**Crystals of space group Pmm2: computed densities**

The table below covers 12 crystals of space group Pmm2. Its columns give the densities. None of these values was measured. They come from PBE calculations in VASP 6.6.1. The mean atomic mass is not a calculated result. It follows from the formula.

```
crystal    density (g/cm³)  mean atomic mass (u)
Si8O15                4.02                    20
Li4BrF3               2.67                    21
TiAl3                 3.29                    32
Ti3NiSi4              4.56                    39
Sr2AlO                3.62                    55
MgPtS3                5.95                    63
Zn4Se3S               4.84                    66
ZnBe2Te4S             5.09                    78
Al3InSb4              4.48                    85
SrNb                  5.62                    90
SmZn3I2               5.38                   100
BiN                   8.13                   111
```

The density spans a range from 2.67 g/cm³ for Li4BrF3 to 8.13 g/cm³ for BiN. In most cases a higher density goes with a higher mean atomic mass. The tendency does not always hold. For MgPtS3 the density is 5.95 g/cm³, for Al3InSb4 it is 4.48 g/cm³. The mean atomic mass of MgPtS3 is 63 u, which is lower than the 85 u of Al3InSb4. The atoms of Al3InSb4 are heavier, but Al3InSb4 is the less dense of the two. They take up more room: 31.65 Å³ per atom, against 17.61 Å³ for MgPtS3. Density is mean atomic mass over volume per atom, so the extra room outweighs the extra mass.